Calculations with PW91 in Quantum ESPRESSO were carried out for 9 films with (001) faces. The table gives the resulting work function and density of states near the Fermi level. Prior to these calculations, all structures were relaxed with PBEsol.

```
crystal,crystal structure,film,work function (eV),DOS within 0.2 eV of the Fermi level (states/eV per atom)
ScB12(001),Fm-3m,7.4 Å,5.262,0.24
WMo(001),Pmmm,6.7 Å,4.769,0.88
AlPt(001),P2_13,9.7 Å,4.529,0.33
Ga2Cu(001),P4/mmm,5.8 Å,4.422,0.49
ScP(001),rock salt,10.5 Å,4.403,0.13
SnSb(001),rock salt,15.2 Å,4.220,0.51
Zr2Ag(001),I4/mmm,11.9 Å,3.883,1.34
HfN(001),rock salt,6.7 Å,2.251,0.33
ZrN(001),rock salt,6.8 Å,2.212,0.33
```

The density of states near the Fermi level ranges from 0.13 states/eV per atom for ScP(001) to 1.34 states/eV per atom for Zr2Ag(001). In this table, the work function shows no clear dependence on the density of states near the Fermi level.